The table below lists the Debye temperature, maximum zone-centre phonon frequency without LO shift and bulk modulus of 10 crystals that contain sulfur, as calculated with MACE-MPA-0 in MACE 0.3.16.

| crystal | elastic Debye temperature (K) | max. phonon at Γ, no LO shift (cm⁻¹) | bulk modulus (GPa) |
|---|---|---|---|
| BaPbSO6 (F-43m) | 214.8 | 645 | 32 |
| CaRhSO2 (P4/mmm) | 375.0 | 518 | 84 |
| SiSnS4 (P2) | 168.6 | 453 | 22 |
| Fe2SbAsS2 (P-1) | 482.3 | 396 | 126 |
| Li5TaS5 (C2/m) | 350.6 | 382 | 45 |
| FeNiS4 (P2/m) | 539.5 | 361 | 125 |
| Hf2SeS3 (Imm2) | 227.5 | 321 | 37 |
| Zn3HgSe2S2 (P3m1) | 244.5 | 301 | 57 |
| In2SeS (Pmn2_1) | 162.1 | 283 | 20 |
| SrMgS2 (P4/mmm) | 392.2 | 278 | 56 |

Among the crystals in the table, BaPbSO6 has the highest maximum zone-centre phonon frequency without LO shift, at 645 cm⁻¹, while SrMgS2 has the lowest, at 278 cm⁻¹. The maximum zone-centre phonon frequency without LO shift and the bulk modulus show no evident connection across these crystals.